Each row gives one of 7 crystals that contain barium, with the band gap, mean nearest-neighbour distance and maximum atomic spin moment calculated with PBEsol in the unnamed plane-wave code.

| crystal | structure | band gap (eV) | mean nearest-neighbour distance (Å) | max. spin moment of an atom (μB) |
|---|---|---|---|---|
| BaMn2Al2 | I4/mmm | 0.00 | 2.74 | 3.36 |
| BaMnGe2 | I4/mmm | 0.00 | 2.71 | 2.44 |
| Ba2CoCu2SeSO2 | Cmmm | 0.00 | 2.31 | 1.94 |
| Ba2TlRuO6 | Fm-3m | 0.00 | 2.17 | 1.63 |
| BaCaGaRuO6 | F-43m | 0.00 | 2.11 | 1.55 |
| Ba2ZrRuO6 | Fm-3m | 0.00 | 2.17 | 1.05 |
| Ba3ZrOsO7 | I4mm | 0.00 | 2.20 | 0.10 |

As a rule, the maximum atomic spin moment is larger where the mean nearest-neighbour distance is larger, with some exceptions. Ba3ZrOsO7 runs against this: its mean nearest-neighbour distance is larger than that of BaCaGaRuO6 (2.20 Å against 2.11 Å), yet its maximum atomic spin moment is smaller (0.10 μB against 1.55 μB). At 2.74 Å, the mean nearest-neighbour distance of BaMn2Al2 is the largest in the table. That of BaCaGaRuO6, at 2.11 Å, is the smallest.